On the minimum optical phonon frequency, maximum zone-centre phonon frequency without LO shift and mean nearest-neighbour distance of crystals of space group P6_3/mmc

The table below lists the minimum optical phonon frequency, maximum zone-centre phonon frequency without LO shift and mean nearest-neighbour distance of 10 crystals of space group P6_3/mmc. All values were calculated with r2SCAN using the unnamed plane-wave code.

| crystal | min. optical phonon at Γ (cm⁻¹) | max. phonon at Γ, no LO shift (cm⁻¹) | mean nearest-neighbour distance (Å) |
|---|---|---|---|
| Rb3As | 35.85 | 101.84 | 3.533 |
| ZrBi | 65.48 | 180.51 | 2.969 |
| Ir2CS | -327.13 | 383.59 | 2.267 |
| Li2AuP | 34.85 | 433.16 | 2.519 |
| MoP | 119.35 | 449.33 | 2.450 |
| Si | 109.39 | 513.68 | 2.353 |
| MgO | 297.74 | 554.32 | 2.012 |
| ScAuO2 | 45.72 | 694.68 | 2.063 |
| GaAgO2 | 33.06 | 699.31 | 2.020 |
| AlAgO2 | 47.58 | 806.86 | 1.966 |

A tendency is seen for the maximum zone-centre phonon frequency without LO shift to decrease as the mean nearest-neighbour distance increases: crystals with a larger mean nearest-neighbour distance mostly show a lower maximum zone-centre phonon frequency without LO shift. The tendency does not hold for MoP and Ir2CS. Here MoP has the larger mean nearest-neighbour distance (2.450 Å, against 2.267 Å for Ir2CS), but its maximum zone-centre phonon frequency without LO shift, 449.33 cm⁻¹, is higher than the 383.59 cm⁻¹ found for Ir2CS. By the convention adopted for the table, imaginary phonon frequencies are reported as negative numbers. A structure for which such a frequency is found is not stable in the form in which it was computed.